### Computed transverse speed of sound and elastic constant C13 of crystals that contain lead

We run Quantum ESPRESSO 7.5 with PBE on 11 crystals that contain lead and report their calculated transverse speed of sound and elastic constant C13 in the table. The column for mean atomic mass follows directly from each formula and involves no calculation of the crystal.

\begin{tabular}{lrrr}
\hline
crystal & transverse speed of sound (km/s) & mean atomic mass (u) & C13 (GPa) \\
\hline
Ge2PbSe3 (P-3m1) & 2.383 & 98.2 & 36.0 \\
Ge2PbS3 (P-3m1) & 2.699 & 74.8 & 41.2 \\
Ti2SnPbO6 (P4mm) & 2.449 & 51.8 & 41.7 \\
TiSnPb2O6 (P4mm) & 1.986 & 67.7 & 53.0 \\
PbSbAsO6 (P312) & 2.684 & 55.5 & 53.2 \\
Sr2ZrPbO6 (P4/mmm) & 3.369 & 57.0 & 67.0 \\
SrTi2PbO6 (P4mm) & 2.642 & 48.7 & 69.8 \\
SrHf2PbO6 (P4/mmm) & 3.247 & 74.8 & 80.2 \\
ZrSnPb2O6 (P4/mmm) & 3.056 & 72.0 & 90.0 \\
SiPbC2 (I-42d) & 3.756 & 64.8 & 97.1 \\
ZrTiPb2O6 (P4/mmm) & 3.241 & 64.9 & 101.5 \\
\hline
\end{tabular}

Of all entries, ZrTiPb2O6 has the highest elastic constant C13, at 101.5 GPa, and Ge2PbSe3 has the lowest, at 36.0 GPa. Where the elastic constant C13 is higher, the transverse speed of sound is usually higher too. An exception is ZrSnPb2O6, whose elastic constant C13 of 90.0 GPa is higher than that of Sr2ZrPbO6 (67.0 GPa), while its transverse speed of sound, 3.056 km/s, is lower than that of Sr2ZrPbO6, 3.369 km/s. Another exception involves TiSnPb2O6 and Ge2PbS3. Although the elastic constant C13 of TiSnPb2O6 is higher (53.0 GPa against 41.2 GPa), the transverse speed of sound of TiSnPb2O6 is lower than that of Ge2PbS3 (1.986 km/s against 2.699 km/s).